This table summarizes effective hole mass, minimum direct gap, lattice parameter a and effective electron mass of 8 crystals of space group Pmma that contain nitrogen, as computed at the PBEsol level with VASP.

```
crystal  hole mass (mₑ)  minimum direct gap (eV)   a (Å)  electron mass (mₑ)
LaTiNO2           0.424                      0.7  5.5830               0.532
YHfNO2            0.489                      1.0  5.8878               0.432
ScInN2            0.740                      1.0  4.6203               0.238
YZrNO2            0.490                      1.1  5.9472               0.423
LuZrNO2           0.508                      1.1  5.9495               0.291
LaHfNO2           0.580                      1.3  5.9018               0.512
LuHfNO2           0.504                      1.2  5.8922               0.317
AlHgNO            1.202                      1.9  6.2732               0.592
```

In general, minimum direct gap and lattice parameter a rise together in this set. An exception is LaHfNO2, whose minimum direct gap of 1.3 eV exceeds that of LuZrNO2 (1.1 eV), yet whose lattice parameter a (5.9018 Å) is smaller than that of LuZrNO2 (5.9495 Å).